# Calculated maximum shift of a host atom and outward shift of the neighbours of point defects in crystals that contain indium

The table gives calculated values for 9 point defects in crystals that contain indium. It shows the maximum shift of a host atom and outward shift of the neighbours. We used PBEsol in VASP for all of them.

```
crystal	crystal structure	defect	max. shift of a host atom (Å)	mean outward shift of neighbours (Å)
Al2GaIn3Sb6	Cm	Sb vacancy (site 6 of 6), cell of 35 atoms	2.9	-0.70
AlGa3InSb5	R3m	Ga vacancy (site 2 of 3), cell of 29 atoms	0.4	-0.34
Al5InAs6	Cm	Al vacancy (site 4 of 5), cell of 35 atoms	0.5	-0.25
GaIn2P3	P3m1	Ga vacancy, +0.5% biaxial strain in the (0001) plane, cell of 23 atoms	0.5	-0.15
InAg6Sn	P4/mmm	In vacancy, cell of 31 atoms	0.1	-0.05
In2Ag9Au	P4/mmm	Ag vacancy (site 1 of 4), cell of 23 atoms	0.1	-0.03
Ga2InAs3	Pmm2	As-on-In antisite, cell of 24 atoms	0.0	-0.02
In3SbAs2	P3m1	In-on-As antisite (site 1 of 2), cell of 24 atoms	0.2	0.11
Ga3InSb4	P-4m2	Sb-on-Ga antisite (site 1 of 2), cell of 32 atoms	0.3	0.24
```

Crystals with a larger maximum shift of a host atom mostly have a smaller outward shift of the neighbours. This is a trend, not a strict rule. An exception is the Sb-on-Ga antisite in Ga3InSb4. Its maximum shift of a host atom is larger than that of the In vacancy in InAg6Sn, at 0.3 Å against 0.1 Å. Its outward shift of the neighbours is larger, though, at 0.24 Å against -0.05 Å. We split the table into two groups. The 3 crystals that contain aluminium have a mean outward shift of the neighbours of -0.43 Å. The others average 0.02 Å.